Below you will find 9 crystals that contain copper, together with their density and volume per atom. These numbers were calculated using VASP 6.6.1 and r2SCAN. Bear in mind that the mean atomic mass needs no calculation of this kind, since it comes straight from the formula.

| crystal | density (g/cm³) | mean atomic mass (u) | volume per atom (Å³) |
|---|---|---|---|
| CuCN (P6mm) | 3.146 | 29.9 | 15.759 |
| Rb2InCuCl6 (Fm-3m) | 3.629 | 56.2 | 25.713 |
| CuF (wurtzite) | 6.045 | 41.3 | 11.337 |
| Cu4As2Se (P-6m2) | 6.242 | 69.0 | 18.355 |
| Ga2Cu (P4/mmm) | 7.390 | 67.7 | 15.204 |
| CuAg4AuSn6 (R-3) | 8.696 | 117.0 | 22.345 |
| InCuAg (P-6m2) | 9.267 | 95.4 | 17.096 |
| CoCu2Ag2 (R3m) | 9.582 | 80.4 | 13.925 |
| Ni2CuSn (Heusler) | 9.607 | 74.9 | 12.948 |

The density ranges from 3.146 g/cm³ for CuCN up to 9.607 g/cm³ for Ni2CuSn. The mean atomic mass and the density tend to rise together in this table, although not without exception. Not every pair follows this. The density of CuAg4AuSn6 (8.696 g/cm³) is lower than that of Ni2CuSn (9.607 g/cm³), even though CuAg4AuSn6 has a higher mean atomic mass, 117.0 u against 74.9 u. CuAg4AuSn6 is the less dense of the two even though its atoms are heavier. The reason is that they take up more room: a volume per atom of 22.345 Å³ against 12.948 Å³ for Ni2CuSn. Since density is mean atomic mass over volume per atom, the extra room outweighs the extra mass. If we pick out the 3 crystals that contain silver, their average density is 9.182 g/cm³. For the others, it is 6.010 g/cm³.